Crystals of space group P4/mmm: effective hole mass and mean nearest-neighbour distance

Using VASP 6.6.1 with r2SCAN, we computed the effective hole mass and mean nearest-neighbour distance of 14 crystals of space group P4/mmm. The results are listed in the table.

| crystal | hole mass (mₑ) | mean nearest-neighbour distance (Å) |
|---|---|---|
| La2ScAlSe6 | 0.415 | 2.672 |
| RbMg4As2P | 0.744 | 2.764 |
| KYZr2O6 | 1.615 | 2.205 |
| Cs2Sn2IBr4Cl | 0.071 | 3.121 |
| SrCaPCl | 0.238 | 2.878 |
| BaHfGa2O6 | 1.209 | 2.052 |
| SrMgSe2 | 0.374 | 2.975 |
| CsPbI2Cl | 0.171 | 3.258 |
| SrMgO2 | 1.069 | 2.402 |
| CsCaIBr2 | 1.204 | 3.145 |
| CsScNb2O7 | 1.366 | 2.085 |
| La2MgTiO6 | 1.004 | 2.075 |
| La2ScAlS6 | 0.500 | 2.540 |
| La2ScAlO6 | 0.766 | 2.072 |

- I found that a larger effective hole mass usually went together with a smaller mean nearest-neighbour distance.
- This did not hold for CsCaIBr2 and La2ScAlSe6. The effective hole mass of CsCaIBr2 was larger, 1.204 mₑ against 0.415 mₑ, yet its mean nearest-neighbour distance was larger, 3.145 Å against 2.672 Å.
- Another exception was KYZr2O6 compared with La2ScAlO6. With 1.615 mₑ, KYZr2O6 had the larger effective hole mass (against 0.766 mₑ for La2ScAlO6), yet we obtained a larger mean nearest-neighbour distance for KYZr2O6, 2.205 Å against 2.072 Å.
- KYZr2O6 had the largest effective hole mass of all the crystals, 1.615 mₑ, whereas the effective hole mass of Cs2Sn2IBr4Cl was the smallest, 0.071 mₑ.